**A table of maximum atomic spin moment and gap between filled and empty levels for point defects in crystals that contain silicon**

For this part of the report we calculated the maximum atomic spin moment and gap between filled and empty levels of 10 point defects in crystals that contain silicon using HSEsol in VASP, and the results are collected in the table. The geometries were relaxed first, using r2SCAN, and then kept fixed for these calculations.

| crystal | crystal structure | defect | max. spin moment of an atom (μB) | gap between filled and empty levels (eV) |
|---|---|---|---|---|
| Si3N4 | Fd-3m | Al-doped, cell of 28 atoms | 0.16 | 0.00 |
| Si2Ge | C2/m | Si vacancy (site 3 of 4), cell of 71 atoms | 0.19 | 0.00 |
| MgZnSiO4 | Imma | Zn vacancy, cell of 27 atoms | 0.21 | 0.00 |
| Si3Sn3N8 | Pm | Al-doped, cell of 28 atoms | 0.24 | 0.00 |
| Si5SnN8 | Pm | 4.17% O | 0.28 | 1.10 |
| MgSiN2 | I-42d | Sb-doped, cell of 40 atoms | 0.28 | 0.45 |
| SiCO4 | I4_1md | As-doped, cell of 24 atoms | 0.28 | 0.39 |
| Si2SnN4 | P2_1/m | B-doped, cell of 28 atoms | 0.32 | 0.00 |
| Si3Ge2SnN8 | C2 | Ga-doped, cell of 28 atoms | 0.50 | 1.13 |
| Al2SiO5 | P-1 | Al vacancy (site 4 of 4), cell of 31 atoms | 0.66 | 1.07 |

Most of the time, the crystals whose gap between filled and empty levels is larger are also the ones whose maximum atomic spin moment is larger. This does not hold for Si5SnN8 with 4.17% O and B-doped Si2SnN4, though: the gap between filled and empty levels of Si5SnN8 with 4.17% O is larger (1.10 eV compared with 0.00 eV), yet its maximum atomic spin moment is smaller than that of B-doped Si2SnN4 (0.28 μB compared with 0.32 μB).